### Crystals that contain ruthenium: calculated mean nearest-neighbour distance and density

Using VASP with TPSS, mean nearest-neighbour distance and density were calculated for 11 crystals that contain ruthenium. The table gives the results.

```
crystal             structure  mean nearest-neighbour distance (Å)  density (g/cm³)
K2NbRuO6                Fm-3m                                2.132              4.9
SrRuO3       cubic perovskite                                2.146              6.3
TiRuSi                   Pnma                                2.486              6.8
Al3GaRu2                   C2                                2.573              7.0
Al6Co2RhRu3                Cm                                2.514              7.4
RuSi                CsCl type                                2.530              8.6
NbRuSb           half-Heusler                                2.672              8.9
NbRu3Si2               P4/mmm                                2.544              9.3
Ti3Ru2Os                P-3m1                                2.657             10.3
TaRuSb           half-Heusler                                2.666             11.5
PtRu2                   P-62m                                2.686             15.6
```

Of all entries, PtRu2 has the highest density (15.6 g/cm³) and K2NbRuO6 the lowest (4.9 g/cm³). Sorting by mean nearest-neighbour distance puts the crystals roughly, but not strictly, in order of rising density. Not every pair fits. Al3GaRu2 has 2.573 Å for the mean nearest-neighbour distance and RuSi has 2.530 Å, but the density of Al3GaRu2 (7.0 g/cm³) is lower than that of RuSi (8.6 g/cm³). NbRuSb and PtRu2 have nearly the same mean nearest-neighbour distance (2.672 Å and 2.686 Å) but clearly different densities: 8.9 g/cm³ and 15.6 g/cm³.